The table below lists the calculated volume per atom, band gap and density of 19 crystals that contain oxygen. All values were obtained with vdW-DF3-opt1 in Quantum ESPRESSO 7.5.

| crystal | volume per atom (Å³) | band gap (eV) | density (g/cm³) |
|---|---|---|---|
| PdRhO2 (R-3m) | 11.93 | 0.00 | 8.40 |
| PdRuO2 (R-3m) | 11.30 | 0.00 | 8.80 |
| Ag3SbO4 (P-43n) | 15.11 | 0.00 | 7.00 |
| CoPdO2 (R-3m) | 10.10 | 0.00 | 8.11 |
| PdIrO2 (R-3m) | 12.48 | 0.00 | 11.00 |
| Ta2PdO6 (Cmmm) | 11.90 | 0.00 | 8.75 |
| BaNbO3 (cubic perovskite) | 13.62 | 0.00 | 6.78 |
| Cu2O (Pn-3m) | 12.67 | 0.63 | 6.25 |
| WO3 (P4/ncc) | 13.41 | 1.12 | 7.18 |
| Cu4SeO (P-43m) | 17.05 | 1.17 | 5.67 |
| BaTiO3 (P4mm) | 12.76 | 1.86 | 6.07 |
| KNbO3 (Amm2) | 12.86 | 1.90 | 4.65 |
| Ga2O3 (C2/m) | 10.62 | 2.14 | 5.86 |
| Ba2TiSnO6 (Fm-3m) | 13.39 | 2.84 | 6.66 |
| BaZrO3 (I4/mcm) | 14.75 | 3.23 | 6.23 |
| ZrHfO4 (I4_1/a) | 11.05 | 4.27 | 8.36 |
| SiO2 (Pa-3) | 7.43 | 4.32 | 4.48 |
| Ca2SiO4 (I4/mmm) | 10.57 | 4.32 | 3.87 |
| SiO2 (rutile) | 7.90 | 5.40 | 4.21 |

- With an almost equal density, 8.40 g/cm³ for PdRhO2 and 8.36 g/cm³ for ZrHfO4, the two crystals still differ clearly in their band gap: 0.00 eV against 4.27 eV.
- Crystals with a higher density tend to have a smaller band gap.
- An exception is ZrHfO4: its density is higher than that of Cu2O (8.36 g/cm³ against 6.25 g/cm³), yet its band gap is larger (4.27 eV against 0.63 eV).